Calculated with r2SCAN in GPAW: formation energies for 11 crystals of space group Pm. Mean atomic mass is taken from the formula alone.

| crystal | formation energy (eV/atom) | mean atomic mass (u) |
|---|---|---|
| Si8GeC7 | -0.05 | 23.8 |
| Al6Sb3As2P | -0.43 | 59.0 |
| Zn4TeSeS2 | -0.81 | 66.5 |
| Co3Mo3Si2Ge2 | -0.09 | 66.6 |
| Al5Ga3Sb4As4 | -0.37 | 70.7 |
| Ni2Pd2SiGe3 | -0.36 | 72.0 |
| TiTa2VC2 | -0.68 | 80.8 |
| Si7GeSn12 | 0.13 | 84.7 |
| Ag6AsPSe8 | -0.13 | 86.6 |
| In4SbAs2P | -0.32 | 95.2 |
| Pt7IrSi8 | -0.69 | 111.4 |

Between formation energy and mean atomic mass the table shows no evident link. The highest formation energy belongs to Si7GeSn12 (0.13 eV/atom), the lowest formation energy to Zn4TeSeS2 (-0.81 eV/atom).